This table summarises the effective hole mass and band gap of 6 crystals that contain selenium. Each value comes from a vdW-DF-cx calculation run in VASP 6.6.1. The geometries used here were obtained from an earlier relaxation with PBE+D3(BJ).

\begin{tabular}{lrrr}
\hline
crystal & structure & hole mass (mₑ) & band gap (eV) \\
\hline
ZrSnSe2S2 & P-3m1 & 0.5 & 0.3 \\
ZrTiSeS5 & Pm & 0.6 & 0.5 \\
Mo3SeS5 & Cm & 0.7 & 0.7 \\
W2MoSe3S3 & Cm & 0.8 & 0.8 \\
W4Se3S5 & P3m1 & 0.8 & 0.7 \\
WSe2 & P6\_3/mmc & 0.8 & 0.8 \\
\hline
\end{tabular}

The mean band gap is 0.8 eV among the 3 crystals that contain tungsten and 0.5 eV among the rest. On the whole, the effective hole mass tends to rise with the band gap.